## Crystals of space group Amm2 that contain oxygen: mean nearest-neighbour distance and band gap

We calculate the mean nearest-neighbour distance and band gap of 13 crystals of space group Amm2 that contain oxygen. We use PBE and run the calculations in SIESTA 5.4.2. The table below shows the results.

| crystal | mean nearest-neighbour distance (Å) | band gap (eV) |
|---|---|---|
| Zn4Se3O | 2.25 | 0.0 |
| BaZr2PbO6 | 2.19 | 3.3 |
| BaCaZrNbO6 | 2.17 | 0.0 |
| Ba2ScNbO6 | 2.15 | 1.4 |
| TaAlPb2O6 | 2.11 | 1.5 |
| CaZn3O4 | 2.01 | 1.4 |
| PbTiO3 | 2.01 | 2.2 |
| Zr2AlTlO6 | 1.99 | 2.9 |
| CaTiO3 | 1.98 | 2.3 |
| CoAgO4 | 1.97 | 0.0 |
| MoSnO5 | 1.92 | 0.0 |
| MgV2SnO8 | 1.87 | 0.8 |
| Ta2NbVO10 | 1.82 | 1.9 |

The mean nearest-neighbour distance ranges from 1.82 Å for Ta2NbVO10 to 2.25 Å for Zn4Se3O. Compare the band gap with the mean nearest-neighbour distance. No clear trend links them in this set.